The table below lists the density and volume per atom of 13 crystals that contain potassium, calculated with revTPSS in VASP 6.6.1.

| crystal | density (g/cm³) | volume per atom (Å³) |
|---|---|---|
| KTaO3 (cubic perovskite) | 6.892 | 12.916 |
| KHf2TiO6 (Amm2) | 6.521 | 13.749 |
| KScHf2O6 (Amm2) | 6.478 | 13.767 |
| KTaSe3 (cubic perovskite) | 5.776 | 26.274 |
| K2TaNbO6 (Fm-3m) | 5.761 | 12.914 |
| K2NbBiO6 (Fm-3m) | 5.631 | 14.038 |
| KScSn2O6 (Amm2) | 5.094 | 13.608 |
| KLuS2 (R-3m) | 5.085 | 22.711 |
| KTaS3 (cubic perovskite) | 4.614 | 22.759 |
| K3NbO8 (I-42m) | 2.965 | 15.786 |
| Rb2K2Br2O (I4/mmm) | 2.930 | 34.404 |
| KMgAs (P4/nmm) | 2.824 | 27.109 |
| KMgP (P4/nmm) | 2.071 | 25.223 |

In most cases, a crystal with a higher density than another has the smaller volume per atom of the two. The tendency does not hold for KTaSe3 and K3NbO8: KTaSe3 has the higher density of the two, 5.776 g/cm³ against 2.965 g/cm³, but its volume per atom, 26.274 Å³, is larger than that of K3NbO8, 15.786 Å³. Because density is mean atomic mass divided by volume per atom, a larger volume can be outweighed by heavier atoms. This is the case for KTaSe3, whose atoms average 91.39 u against 28.18 u for K3NbO8, making it the denser crystal. The volume per atom of K3NbO8 is 15.786 Å³, that of Rb2K2Br2O is 34.404 Å³, even though their density is nearly identical (2.965 g/cm³ and 2.930 g/cm³). In the series KTaO3 6.892 g/cm³, KTaS3 4.614 g/cm³, KTaSe3 5.776 g/cm³, where one element is replaced by the next one down in the same group, the density does not change in a single direction. Of the crystals listed, KTaO3 has the highest density, at 6.892 g/cm³, and KMgP has the lowest, at 2.071 g/cm³.